The densities of states near the Fermi level of crystals of two elements

We calculate the densities of states near the Fermi level of 10 crystals of two elements with r2SCAN, using VASP 6.6.1, and collect the values in the table below. The crystal structures come from an earlier relaxation with PBE. The mean atomic mass is given by the formula and is not a calculated result.

| crystal | structure | mean atomic mass (u) | DOS within 0.2 eV of the Fermi level (states/eV per atom) |
|---|---|---|---|
| Hf2Ta | cubic Laves | 179.3 | 2.05 |
| Ru2Mo | C2/c | 99.4 | 0.82 |
| AlRu | CsCl type | 64.0 | 0.78 |
| FeO | NiAs type | 35.9 | 0.67 |
| Ta2S5 | Cmmm | 74.6 | 0.49 |
| InAg | C2/m | 111.3 | 0.31 |
| Ag3Pd | Cmmm | 107.5 | 0.29 |
| Ag3Sb | Pmm2 | 111.3 | 0.29 |
| In3Pt2 | P-3m1 | 146.9 | 0.21 |
| Si5C | P3m1 | 25.4 | 0.07 |

The density of states near the Fermi level ranges from 0.07 states/eV per atom for Si5C to 2.05 states/eV per atom for Hf2Ta. Across the table, the mean atomic mass gives no clear indication of the density of states near the Fermi level.